## Comparison of band gaps across crystals of three elements

For 14 crystals of three elements, we calculated the band gaps with PBEsol+D3 in SIESTA, and the results are collected below. The geometries used here come from an earlier relaxation with r2SCAN. No calculation is needed for the mean atomic mass, which is fixed by the chemical formula.

```
crystal    structure  band gap (eV)  mean atomic mass (u)
In8As5P3          Pm          0.000                 86.63
Al2In3Sb5      I-4m2          0.242                100.72
La3SiI5          P-1          0.400                119.92
Al2In3As5      I-4m2          0.405                 77.30
RbTlCl3        Fm-3m          0.851                 79.24
Ba3In2O6      I4/mmm          0.918                 67.06
CsTlCl3        Fm-3m          0.928                 88.73
Al2PN          P-4m2          1.194                 24.74
AlAgTe2        I-42d          1.218                 97.51
MgZn3O4           Pm          1.252                 35.56
Al2InN3       Cmc2_1          1.597                 35.13
KH2N        P4_2/ncm          2.467                 13.78
SrGeO3        P6_3mc          3.280                 41.65
Al2SiO5          P-1          5.635                 20.26
```

The band gap and the mean atomic mass run roughly against each other in this table, in that a larger band gap usually comes with a lower mean atomic mass. This does not hold for AlAgTe2 and Al2In3As5. The band gap of AlAgTe2 is larger (1.218 eV against 0.405 eV), but its mean atomic mass of 97.51 u is higher than the 77.30 u of Al2In3As5. Another counter-example: although SrGeO3 has a larger band gap than Al2PN (3.280 eV and 1.194 eV respectively), its mean atomic mass is higher, at 41.65 u compared with 24.74 u. Taking only the 4 crystals that contain oxygen, the mean band gap is 2.771 eV. For the others it is 0.930 eV.